The effective hole mass and band gap of crystals that contain cadmium as calculated

For 13 crystals that contain cadmium, the following table gives the effective hole mass and band gap. These values come from calculations with r2SCAN, carried out in the unnamed plane-wave code. The structures used here were not relaxed with the same method but had been relaxed beforehand with PBEsol. The mean atomic mass requires no calculation of the crystal at all, since it follows from the formula.

```
crystal	structure	mean atomic mass (u)	hole mass (mₑ)	band gap (eV)
CdPb6Se7	R-3m	136.31	0.2	0.61
Zn2CdHgTe2Se2	Pm	107.11	0.2	0.61
CdPb3Te4	R-3m	155.55	0.2	0.50
Cd10Se9S	Cm	93.34	0.2	1.11
ZnCd7Te8	P3m1	117.07	0.3	1.35
Zn4CdS5	R3m	53.42	0.6	2.17
CdZnS2	P3m1	60.48	0.6	1.83
MgZn2CdO4	Pm	41.43	0.7	1.29
Li2CdGeS4	Pmn2_1	40.90	0.8	2.87
TiCdCu2S4	I-42m	51.95	1.1	0.89
MnCd2SiO6	Fm-3m	40.38	1.3	0.90
Mg3CdO4	Pm	31.17	1.4	2.30
MgCdGeSnO6	R3	42.40	1.9	2.25
```

Crystals with a larger effective hole mass tend to have a lower mean atomic mass, although this is a tendency rather than a strict rule. Compare ZnCd7Te8 with Cd10Se9S: ZnCd7Te8 has the larger effective hole mass, 0.3 mₑ against 0.2 mₑ, while its mean atomic mass of 117.07 u is higher than the 93.34 u of Cd10Se9S. A mean effective hole mass of 1.3 mₑ is found for the 4 crystals that contain oxygen, against 0.5 mₑ for all the rest.